None of the values in this table are measured. The distance to the site's neighbours and change in volume per atom of these 11 point defects in crystals that contain tin come from PET-MAD-S 1.6 calculations carried out in UPET.

```
crystal      crystal structure                                              defect  mean distance to neighbours (Å)  change in volume (%)
Ta3Sn                    Pm-3n                                            16.7% Hf                           3.1074                  2.78
Ge2SnTe2Se                  Cm                          In-doped, cell of 24 atoms                           3.1877                  2.41
Cd6SnSb                 P4/mmm                                            8.33% Pb                           3.2502                  2.39
CdSnSe2                 P4/mmm                          In-doped, cell of 32 atoms                           3.0855                  0.95
Si3Sn2Pb3                 P3m1                                             8.33% P                           2.7042                  0.40
Si4Ge3Sn4C5                 Pm                           N-doped, cell of 32 atoms                           2.1684                  0.21
TiNiSn                   I-4m2  12.5% Nb, +0.75% biaxial strain in the (001) plane                           2.5610                  0.20
Ir5Sn7                    I4mm                          Sb-doped, cell of 36 atoms                           3.0087                  0.05
GeSn                      P3m1                                            6.25% Sc                           2.6624                 -0.14
Si2GeSnC2                 P3m1                          Al-doped, cell of 24 atoms                           2.3660                 -0.19
Si5Sn2Pb                    Cm                           P-doped, cell of 32 atoms                           2.4296                 -2.79
```

A larger change in volume per atom usually goes with a larger distance to the site's neighbours in this table. This is a tendency, and it has exceptions. A counterexample is N-doped Si4Ge3Sn4C5, which has a larger change in volume per atom than GeSn with 6.25% Sc (0.21 % against -0.14 %) and still a distance to the site's neighbours that is smaller (2.1684 Å against 2.6624 Å). Ta3Sn with 16.7% Hf and Cd6SnSb with 8.33% Pb form another exception. Ta3Sn with 16.7% Hf has the larger change in volume per atom (2.78 % against 2.39 %), yet its distance to the site's neighbours is smaller, with 3.1074 Å compared with 3.2502 Å for Cd6SnSb with 8.33% Pb. The largest change in volume per atom in the table belongs to Ta3Sn with 16.7% Hf, at 2.78 %, and the smallest to P-doped Si5Sn2Pb, at -2.79 %.